Each row of the table is one of 6 films with (110) faces that contain bismuth. The columns hold mean nearest-neighbour distance, electron affinity and ionisation energy, and these were computed in Quantum ESPRESSO with PBE.

```
crystal       crystal structure                     film  mean nearest-neighbour distance (Å)  electron affinity (eV)  ionisation energy (eV)
TlBi(110)           zinc blende                    5.0 Å                                2.998                   3.881                     4.3
In2BiAs(110)                  –  10 Å, As at the surface                                2.777                   4.412                     4.6
In2BiP(110)                   –   10 Å, P at the surface                                2.707                   4.670                     4.7
In2BiSb(110)                  –   9 Å, Bi at the surface                                2.874                   3.652                     4.2
InBi(110)           zinc blende                    7.3 Å                                2.959                   4.081                     4.2
Ba2InBi(110)               Amm2                    7.2 Å                                3.356                   2.584                     2.8
```

Ba2InBi(110) has the largest mean nearest-neighbour distance in the table, 3.356 Å. At the other end, In2BiP(110) has the smallest mean nearest-neighbour distance, 2.707 Å. Sorting the rows by mean nearest-neighbour distance reveals a pattern. Crystals whose mean nearest-neighbour distance is larger tend to have an electron affinity that is smaller, though not in every case. Not every pair fits. Compare TlBi(110) (mean nearest-neighbour distance 2.998 Å, electron affinity 3.881 eV) with In2BiSb(110) (mean nearest-neighbour distance 2.874 Å, electron affinity 3.652 eV). The mean nearest-neighbour distance is larger for TlBi(110), and yet the electron affinity is larger.